## The surface energy and mean nearest-neighbour distance of films with (11-20) faces

Calculations with PET-OMat-S in UPET gave the surface energy and mean nearest-neighbour distance of 14 films with (11-20) faces, which are collected in the table below.

| crystal | crystal structure | film | surface energy (J/m²) | mean nearest-neighbour distance (Å) |
|---|---|---|---|---|
| MgCdTe2(11-20) | P3m1 | 9.3 Å | 0.21 | 2.783 |
| In4AsP2N(11-20) | R3m | 10.1 Å | 0.37 | 2.422 |
| GaIn3AsN3(11-20) | P3m1 | 8.9 Å | 0.45 | 2.157 |
| Al2BAs3(11-20) | P3m1 | 5.8 Å | 0.50 | 2.222 |
| Ge3C(11-20) | P3m1 | 5.3 Å | 0.50 | 2.091 |
| SrGe2(11-20) | CdI2 type | 10.3 Å | 0.64 | 2.788 |
| Al2Ga2AsP3(11-20) | R3m | 5.9 Å | 0.80 | 2.370 |
| InAgO2(11-20) | R-3m | 8.2 Å | 0.82 | 2.094 |
| Al(11-20) | hcp | 8.5 Å | 0.87 | 2.734 |
| Al2In2CoAu(11-20) | R-3m | 8.4 Å | 0.95 | 2.509 |
| Sc4GaPt3(11-20) | R-3m | 11.6 Å | 1.07 | 2.758 |
| Fe2Ni2AsP(11-20) | R-3m | 5.6 Å | 1.37 | 2.231 |
| TiAl2Ni3(11-20) | P-3m1 | 6.1 Å | 1.64 | 2.463 |
| YScAlN3(11-20) | P3m1 | 4.8 Å | 2.24 | 2.052 |

- The mean nearest-neighbour distance and the surface energy did not appear to be related in any clear way for these crystals.
- The surface energy of Al2BAs3(11-20) was 0.50 J/m² and that of Fe2Ni2AsP(11-20) was 1.37 J/m², a clear difference, while their mean nearest-neighbour distance was nearly equal at 2.222 Å and 2.231 Å.
- The mean nearest-neighbour distance ranged from 2.052 Å for YScAlN3(11-20) to 2.788 Å for SrGe2(11-20).